# Overview of crystals that contain arsenic with calculated bulk modulus and maximum zone-centre phonon frequency without LO shift

The table lists the bulk modulus and maximum zone-centre phonon frequency without LO shift of 11 crystals that contain arsenic, calculated with PBE+D3(BJ) in SIESTA.

| crystal | bulk modulus (GPa) | max. phonon at Γ, no LO shift (cm⁻¹) |
|---|---|---|
| InBAsP (R3m) | 79.82 | 720.22 |
| GaInAsN (I2_12_12_1) | 85.75 | 496.55 |
| Al2AsP (R3m) | 78.16 | 429.31 |
| Al2SbAs (P3m1) | 61.63 | 364.21 |
| AlInBiAs (R3m) | 48.24 | 347.41 |
| Ga4SbAsP2 (P-42m) | 66.36 | 338.52 |
| Mg2AsCl (R3m) | 27.24 | 326.41 |
| In5As4P (R3m) | 57.91 | 311.68 |
| In4SbAsP2 (P-42m) | 53.60 | 293.33 |
| Na6BiAs (P-6m2) | 21.61 | 219.97 |
| KSr2AsCl2 (P-6m2) | 28.81 | 204.14 |

Of all entries, GaInAsN reaches the highest bulk modulus (85.75 GPa), while Na6BiAs shows the lowest (21.61 GPa). Ranking the crystals by bulk modulus and by maximum zone-centre phonon frequency without LO shift gives broadly similar orders, with a higher bulk modulus usually meaning a higher maximum zone-centre phonon frequency without LO shift. The tendency does not hold between In5As4P and AlInBiAs: the bulk modulus is 57.91 GPa for In5As4P and 48.24 GPa for AlInBiAs, but the maximum zone-centre phonon frequency without LO shift is 311.68 cm⁻¹ for In5As4P and 347.41 cm⁻¹ for AlInBiAs, so In5As4P has the lower maximum zone-centre phonon frequency without LO shift.